Below are defect formation energy and gap between filled and empty levels for 8 point defects in crystals that contain silicon. The values come from PBE calculations run in VASP.

| crystal | crystal structure | defect | defect formation energy (eV) | gap between filled and empty levels (eV) |
|---|---|---|---|---|
| Hf2SiGeO8 | I-4 | Si-on-Hf antisite (site 2 of 2), cell of 24 atoms | 6.8 | 2.68 |
| Si3GeSn2N8 | Pm | N vacancy (site 2 of 8), cell of 27 atoms | 3.2 | 0.00 |
| HfPtSi | Pnma | Pt vacancy, cell of 23 atoms | 2.9 | 0.00 |
| SiGeSnN4 | P2_1/m | Ge-on-Si antisite, cell of 28 atoms | 2.3 | 1.52 |
| Si8Ge3Sn | P3m1 | Li interstitial, cell of 37 atoms | 0.3 | 0.00 |
| Si3Ge2Sn | Imm2 | Si-on-Sn antisite, cell of 30 atoms | -0.3 | 0.31 |
| Si3Ge3N8 | R-3m | Si-on-Ge antisite (4-fold site), cell of 28 atoms | -1.8 | 2.45 |
| SiGe7 | P3m1 | F interstitial, cell of 33 atoms | -2.0 | 0.00 |

No clear link between defect formation energy and gap between filled and empty levels appears here.